### Transverse speed of sound, Young's modulus, c-axis Drude plasma energy and Poisson's ratio for a set of crystals of space group P4/mmm

Listed below are 12 crystals of space group P4/mmm. For each, the transverse speed of sound, Young's modulus, c-axis Drude plasma energy and Poisson's ratio were obtained by calculation with PBEsol in VASP 6.6.1.

```
crystal	transverse speed of sound (km/s)	Young's modulus (GPa)	c-axis Drude plasma energy (eV)	Poisson's ratio
CaPb	1.67	50.8	3.536	0.277
TaAl3	2.57	116.4	4.768	0.329
NiRuGe2	2.19	129.5	4.522	0.388
TiTaSi2	2.62	133.8	4.566	0.349
ZrTaSi2	2.77	156.0	4.303	0.320
NbZn	2.88	184.4	3.558	0.310
AlNi	3.61	206.0	7.137	0.302
FeNiPt2	2.60	280.5	5.784	0.309
NbWMo2	3.13	312.7	7.776	0.306
ZrTaB2	3.74	328.7	6.345	0.246
PdIr	2.76	347.0	7.587	0.304
ZrVC2	5.35	442.7	5.400	0.214
```

With respect to the c-axis Drude plasma energy, the extremes are NbWMo2 at 7.776 eV and CaPb at 3.536 eV. Crystals with a higher c-axis Drude plasma energy tend to have a higher Young's modulus as well. An exception is TaAl3 compared with NbZn. Although TaAl3 has the higher c-axis Drude plasma energy, 4.768 eV against 3.558 eV, its Young's modulus of 116.4 GPa is lower than the 184.4 GPa of NbZn.